**Point defects in crystals that contain copper: density of states near the Fermi level and defect formation energy**

The following table gives the density of states near the Fermi level and defect formation energy of 16 point defects in crystals that contain copper, as calculated with PBE in Quantum ESPRESSO.

| crystal | crystal structure | defect | DOS within 0.4 eV of the Fermi level (states/eV per atom) | defect formation energy (eV) |
|---|---|---|---|---|
| TiAl4Cu | I-4m2 | N interstitial, cell of 25 atoms | 0.457 | −0.15 |
| Al6Cu | C2/m | O interstitial, cell of 29 atoms | 0.365 | −3.31 |
| Cu2SeS | P3m1 | Se vacancy (site 3 of 3), cell of 35 atoms | 0.354 | 2.10 |
| NiCu2 | I4/mmm | Ni-on-Cu antisite, cell of 27 atoms | 0.833 | −0.01 |
| TaCu | R-3m | H interstitial, cell of 33 atoms | 0.713 | −0.16 |
| Be4AlCu | Imm2 | Be vacancy (12-fold site), −4.5% biaxial strain in the (110) plane, cell of 35 atoms | 0.187 | 0.25 |
| SrCu2Sb2 | P4/nmm | Cu-on-Sb antisite (5-fold site), cell of 30 atoms | 0.255 | 1.59 |
| Zr2CuOs | P4/mmm | Cu vacancy, cell of 31 atoms | 0.767 | 1.09 |
| CaCuO2 | P4/mmm | O vacancy, cell of 31 atoms | 0.182 | 2.24 |
| Zr4CuHg | P4/mmm | Cu-on-Hg antisite, cell of 24 atoms | 0.852 | 0.42 |
| Mg2CuAgSb2 | R3m | Sb-on-Ag antisite, cell of 24 atoms | 0.261 | 2.06 |
| Cu2Ir | CdI2 type | H interstitial, −1.5% biaxial strain in the (0001) plane, cell of 28 atoms | 0.639 | 0.40 |
| YCu4Au | F-43m | Y vacancy, cell of 23 atoms | 0.470 | 3.55 |
| CuIrMo6 | P4/mmm | Cu vacancy, cell of 31 atoms | 0.897 | 2.51 |
| Al8CoCuRu2 | P4/mmm | Ru vacancy (next to 8 Al and 2 Co), cell of 23 atoms | 0.411 | 2.46 |
| CuPdIr2B2 | Cc | Ir-on-B antisite (next to 1 Cu, 4 Ir and 2 Pd), cell of 24 atoms | 0.479 | 5.11 |

Within this set of crystals, the defect formation energy and the density of states near the Fermi level showed no clear connection. Averaged over the 4 crystals that contain aluminium, the defect formation energy was −0.19 eV, compared with 1.74 eV for the remaining crystals.